Crystals of space group C2/m: volume per atom and density

The table below lists the volume per atom and density of 19 crystals of space group C2/m, as calculated with PBEsol in CP2K 2026.2. The column for mean atomic mass follows from the formula of each crystal and does not depend on the calculations.

```
crystal     volume per atom (Å³)  density (g/cm³)  mean atomic mass (u)
Sr2TaBiO6                 14.862              7.4                    66
Al5Ag                     16.517              4.1                    40
Zr3SiO8                   11.511              5.2                    36
Hf4CuAu                   19.075             14.1                   162
Ti6C5                     10.850              4.8                    32
HfSi3Se8                  21.647              5.7                    75
Ti2WSnS8                  20.377              4.4                    55
Ti3SiO8                    9.772              4.2                    25
Rb6Br5Cl                  33.737              3.9                    79
HfTiO4                    12.544              6.4                    48
CaTi2S4                   19.577              3.2                    38
Ni3Sn2Sb2                 18.537              8.4                    94
Zr3HfSe8                  21.379              7.0                    90
Hf3SiO8                   11.083              8.6                    58
Si3C                      15.457              2.6                    24
TiSn3Te4S4                27.575              5.2                    87
NbO2                      13.510              5.1                    42
Sc2AlN3                   10.335              4.3                    26
KHgTe                     35.204              5.8                   122
```

Among the crystals in the table, KHgTe has the largest volume per atom, at 35.204 Å³, while Ti3SiO8 has the smallest, at 9.772 Å³. A higher mean atomic mass is usually accompanied by a larger volume per atom in this table. Not every pair follows the trend. Sr2TaBiO6, whose mean atomic mass is higher than that of CaTi2S4 (66 u versus 38 u), has a volume per atom of 14.862 Å³, which is smaller than the 19.577 Å³ found for CaTi2S4. The same irregularity appears in the comparison of Hf4CuAu with Rb6Br5Cl, where Hf4CuAu combines the higher mean atomic mass (162 u, against 79 u) with a volume per atom that is smaller (19.075 Å³, against 33.737 Å³).